Calculated minimum direct gaps of crystals that contain phosphorus

The table below gives the minimum direct gaps of 9 crystals that contain phosphorus, calculated with PBE0@PBE in GPAW 26.7.0. Before these calculations, the structures were relaxed with PBE+D3(BJ). The mean atomic mass follows from the formula alone and was not calculated.

```
crystal  structure  minimum direct gap (eV)  mean atomic mass (u)
In2PI          R3m                      2.1                  96.9
Rb5PI2      P4/mmm                      2.0                  89.0
CaMgPI         R3m                      4.0                  55.6
Mg2PI          R3m                      2.6                  51.6
SiGeP2          Cm                      1.4                  40.7
AsPF10         P-1                      7.3                  24.7
GaB3PN3         Cm                      3.2                  21.9
AlBPN        P-6m2                      1.3                  20.7
LiPO3          R3m                      6.0                  17.2
```

Across these crystals, the minimum direct gap and the mean atomic mass vary without any clear relation to each other.